For 6 crystals of space group R3m that contain antimony, the minimum direct gap and effective hole mass were calculated with r2SCAN using VASP 6.6.1. The values are given below. The structures used were not relaxed with the present method but had been relaxed earlier with PBE.

| crystal | minimum direct gap (eV) | hole mass (mₑ) |
|---|---|---|
| Al3Ga2SbAs4 | 0.33 | 0.18 |
| Nb2MnCoSb2 | 0.44 | 0.61 |
| AlGaSbAs | 0.67 | 0.13 |
| Al2SbAs | 0.79 | 0.22 |
| Al6GaSb7 | 0.93 | 0.17 |
| AlBSbAs | 1.32 | 0.21 |

No clear relation between effective hole mass and minimum direct gap is seen in this table. The smallest effective hole mass is obtained for AlGaSbAs (0.13 mₑ) and the largest effective hole mass for Nb2MnCoSb2 (0.61 mₑ).